**Computed net spin moment per atom and formation energy for crystals of four elements**

We calculated the net spin moment per atom and formation energy of 10 crystals of four elements using PBE as implemented in Quantum ESPRESSO 7.5. The table below collects the values. No calculation was needed for the mean atomic mass, which followed from each formula.

\begin{tabular}{lrrrr}
\hline
crystal & structure & net moment per atom (μB) & mean atomic mass (u) & formation energy (eV/atom) \\
\hline
ZnCrGaFe & P4mm & 1.24 & 61 & 0.0964 \\
FeRuBi2O6 & C2/m & 0.53 & 67 & -0.9230 \\
CoCuAu2Pd2 & Pm & 0.38 & 122 & 0.0605 \\
Ca2VFeO6 & P4/mmm & 0.30 & 28 & -2.3706 \\
Hg3Ru9BC2 & P-3m1 & 0.27 & 103 & 0.3626 \\
TiNbV2O8 & Cmmm & 0.25 & 31 & -2.5852 \\
Ba2CrSi2O8 & P4bm & 0.15 & 39 & -2.6994 \\
K4CrPtF12 & R-3m & 0.11 & 35 & -2.4452 \\
HfTi2NbO8 & Pm & 0.06 & 41 & -2.9841 \\
Al7Co2Cu3Ru2 & P4mm & 0.01 & 50 & -0.4351 \\
\hline
\end{tabular}

The formation energy and the mean atomic mass tended to go up together in this table. One exception was Ca2VFeO6 compared with HfTi2NbO8. Its formation energy was higher, at −2.3706 eV/atom versus −2.9841 eV/atom, but its mean atomic mass, at 28 u, was lower than the 41 u of HfTi2NbO8. The mean formation energy was −2.3125 eV/atom for the 5 crystals that contain oxygen and −0.4722 eV/atom for the remainder.